Table of volume per atom, Poisson's ratio, longitudinal speed of sound and Debye temperature for crystals that contain indium

Using VASP 6.6.1 at the PBE+D3(BJ) level, we calculated the volume per atom, Poisson's ratio, longitudinal speed of sound and Debye temperature of 11 crystals that contain indium. The results are tabulated below.

| crystal | volume per atom (Å³) | Poisson's ratio | longitudinal speed of sound (km/s) | elastic Debye temperature (K) |
|---|---|---|---|---|
| InN (rock salt) | 12.73 | 0.25 | 6.06 | 496.0 |
| InN (wurtzite) | 15.75 | 0.32 | 5.39 | 368.7 |
| InN (zinc blende) | 15.78 | 0.33 | 5.36 | 362.4 |
| InP (zinc blende) | 25.58 | 0.29 | 4.76 | 290.5 |
| InP (wurtzite) | 25.59 | 0.29 | 4.74 | 288.6 |
| In2AsP (P-4m2) | 27.02 | 0.30 | 4.33 | 258.1 |
| InAs (zinc blende) | 28.57 | 0.30 | 3.97 | 230.3 |
| In4SeS3 (P1) | 23.89 | 0.27 | 3.35 | 217.4 |
| InSb (zinc blende) | 35.04 | 0.30 | 3.46 | 188.5 |
| La3In (Cu3Au type) | 30.99 | 0.28 | 3.13 | 181.9 |
| InSe (rock salt) | 24.90 | 0.38 | 3.43 | 172.5 |

Sorting by Poisson's ratio does not bring the Debye temperature into any recognisable order.